### Crystals that contain tellurium: minimum direct gaps

Here we list 10 crystals that contain tellurium together with their minimum direct gaps. The values are results of PBE calculations that we run in Elk. A relaxation with PBEsol provides the crystal structures for these calculations. We take the mean atomic mass from the formula, not from the calculations.

```
crystal             minimum direct gap (eV)  mean atomic mass (u)
Zn2TeSe (P3m1)                         0.55                    84
MgZnTe2 (P3m1)                         1.35                    86
FeTeSe (Pmn2_1)                        0.58                    87
Zn3HgTe2Se2 (Pmm2)                     0.34                   101
ZnBeHgTe3 (P3m1)                       0.58                   110
TaCu3Te4 (P-43m)                       1.58                   110
Te8S (C2)                              0.22                   117
CdTe (P6_422)                          0.24                   120
ZnPbTe2 (P-4m2)                        1.32                   132
Pb2TeSe (P3m1)                         0.90                   155
```

TaCu3Te4 shows the largest minimum direct gap in the table, at 1.58 eV, while Te8S has the smallest, at 0.22 eV. Across the table, mean atomic mass and minimum direct gap vary without a clear pattern between them.